**Calculated band gap, volume per atom and formation energy of crystals that contain indium**

Using PBE+D3(BJ) in the unnamed code, band gap, volume per atom and formation energy were calculated for 18 crystals that contain indium, and the table gives the results. Mean atomic masses are taken from the formula and are not results of the calculations.

\begin{tabular}{lrrrrr}
\hline
crystal & structure & band gap (eV) & volume per atom (Å³) & formation energy (eV/atom) & mean atomic mass (u) \\
\hline
InB3P2N2 & Pmm2 & 0.542 & 13.581 & 0.2493 & 29.65 \\
InB3P2N2 & Imm2 & 0.364 & 14.286 & 0.0990 & 29.65 \\
In4Te3 & R-3m & 0.000 & 29.943 & -0.2537 & 120.30 \\
InAuS2 & P3m1 & 0.000 & 24.647 & -0.2737 & 93.98 \\
InBiTe2S & R3m & 0.000 & 28.688 & -0.3110 & 122.21 \\
In2SeS2 & P-3m1 & 0.000 & 27.068 & -0.3548 & 74.55 \\
GaIn7TeSe7 & P3m1 & 0.154 & 29.366 & -0.4428 & 97.12 \\
In8Te2Se3S3 & P3m1 & 0.243 & 29.435 & -0.4478 & 94.18 \\
AlGaIn2TeSe3 & Cm & 0.658 & 28.199 & -0.4584 & 86.36 \\
InCuI4 & P3m1 & 0.000 & 31.546 & -0.5026 & 114.33 \\
InAgI4 & R-3m & 0.000 & 33.442 & -0.5496 & 121.71 \\
In4SeS3 & R3m & 0.551 & 26.992 & -0.5621 & 79.30 \\
InCuBr4 & P3m1 & 0.000 & 25.904 & -0.6057 & 83.00 \\
InAgBr4 & P3m1 & 0.000 & 27.350 & -0.6223 & 90.38 \\
NaIn2CuI8 & P3m1 & 0.000 & 33.013 & -0.6771 & 110.95 \\
ScNb2InSe4S4 & Cm & 0.000 & 22.035 & -0.9339 & 65.81 \\
NaInCl4 & P3m1 & 0.426 & 24.481 & -1.1693 & 46.60 \\
ScInS3 & P3m1 & 1.544 & 23.936 & -1.1761 & 51.19 \\
\hline
\end{tabular}

As a rule, a larger volume per atom goes with a higher mean atomic mass in this table. Compare NaIn2CuI8 with InBiTe2S: NaIn2CuI8 has the larger volume per atom, 33.013 Å³ against 28.688 Å³, and still its mean atomic mass (110.95 u) is lower than that of InBiTe2S (122.21 u). A clear contrast appears between InAuS2 and NaInCl4: nearly equal in volume per atom (24.647 Å³, 24.481 Å³), they differ in mean atomic mass (93.98 u, 46.60 u). A mean volume per atom of 32.667 Å³ belongs to the 3 crystals that contain iodine. For the remaining crystals it is 25.061 Å³.